Let's start with the table. It has 11 crystals of space group Fdd2, and the volume per atom, band gap, formation energy and density for each come from calculations with r2SCAN in VASP.

```
crystal  volume per atom (Å³)  band gap (eV)  formation energy (eV/atom)  density (g/cm³)
Sr3Sb4                   35.3            0.5                      −1.009             5.04
P2Se5                    30.4            0.8                       0.061             3.57
Ba3P4                    30.3            0.7                      −1.167             4.19
Sr3P4                    26.1            1.1                      −1.140             3.51
ZnPCN                    18.0            2.0                       0.125             2.82
HfP2S6                   27.4            2.7                      −0.831             2.91
TiP2S6                   26.1            1.7                      −0.728             2.14
NbVN2                     9.8            0.0                      −1.328             7.30
Hf2Al3                   17.9            0.0                      −0.479             8.13
Ca3P4                    22.4            1.1                      −1.122             2.58
TaSiGe                   15.4            0.0                      −0.256            10.09
```

A crystal with a higher density here usually has a smaller band gap, though it isn't a strict rule. Not every crystal fits, though. HfP2S6 has a density of 2.91 g/cm³ against 2.14 g/cm³ for TiP2S6, but its band gap, at 2.7 eV, is larger than the 1.7 eV of TiP2S6.